Comparison of volume per atom and density across crystals of space group Cmmm

This table collects the volume per atom and density of 8 crystals of space group Cmmm. The values come from PBE calculations carried out in the unnamed plane-wave code. Mean atomic masses are taken from the formulas, not from the calculations.

```
crystal   volume per atom (Å³)  mean atomic mass (u)  density (g/cm³)
Mo3Si                     16.4                  79.0             7.98
SrTa2O5                   12.6                  66.2             8.70
ZrNb2N3                   12.8                  53.2             6.91
Y5AlN6                    14.0                  46.3             5.49
Ti2Al3Ru                  22.0                  46.3             3.49
GeP4                      17.8                  39.3             3.67
Si2SnB3                   13.7                  34.6             4.19
Si                        20.4                  28.1             2.29
```

The largest volume per atom in the table belongs to Ti2Al3Ru (22.0 Å³), the smallest to SrTa2O5 (12.6 Å³). A higher density generally goes with a smaller volume per atom. Mo3Si and Si2SnB3 depart from this. Mo3Si has the higher density (7.98 g/cm³ against 4.19 g/cm³), yet its volume per atom is larger (16.4 Å³ against 13.7 Å³). With a mean atomic mass of 79.0 u against 34.6 u for Si2SnB3, Mo3Si is the denser of the two. Its larger volume per atom does not offset this. Density is the ratio of mean atomic mass to volume per atom.